Point defects in crystals that contain arsenic, calculated maximum gap near the Fermi level, distance to the site's neighbours, change in volume per atom and maximum atomic spin moment

The following values of maximum gap near the Fermi level, distance to the site's neighbours, change in volume per atom and maximum atomic spin moment were calculated for 6 point defects in crystals that contain arsenic with HSE06, using the unnamed plane-wave code.

```
crystal     crystal structure                      defect  max. gap near the Fermi level (eV)  mean distance to neighbours (Å)  change in volume (%)  max. spin moment of an atom (μB)
ZnCdSi2As4                I-4  Au-doped, cell of 64 atoms                                 1.0                             2.54                  0.23                              0.14
Ag3AsS4                Pmn2_1  Br-doped, cell of 32 atoms                                 0.7                             2.80                  1.91                              0.18
LaAsO4                 I4_1/a  Ge-doped, cell of 24 atoms                                 5.4                             1.75                  0.81                              0.24
Mg2AsN3                Cmc2_1  Se-doped, cell of 48 atoms                                 1.9                             2.34                  3.95                              0.28
InAs              zinc blende                    12.5% Nb                                 0.2                             2.59                 -1.17                              1.37
BaNi2As2O8                R-3  Ge-doped, cell of 52 atoms                                 4.1                             1.76                  0.34                              1.75
```

Of the crystals listed, Br-doped Ag3AsS4 has the largest distance to the site's neighbours (2.80 Å) and Ge-doped LaAsO4 the smallest distance to the site's neighbours (1.75 Å). Across the table, the distance to the site's neighbours generally falls as the maximum gap near the Fermi level rises. The tendency does not hold for Br-doped Ag3AsS4 and InAs with 12.5% Nb. The maximum gap near the Fermi level of Br-doped Ag3AsS4 is larger, 0.7 eV against 0.2 eV, but its distance to the site's neighbours, 2.80 Å, is larger than that of InAs with 12.5% Nb, 2.59 Å.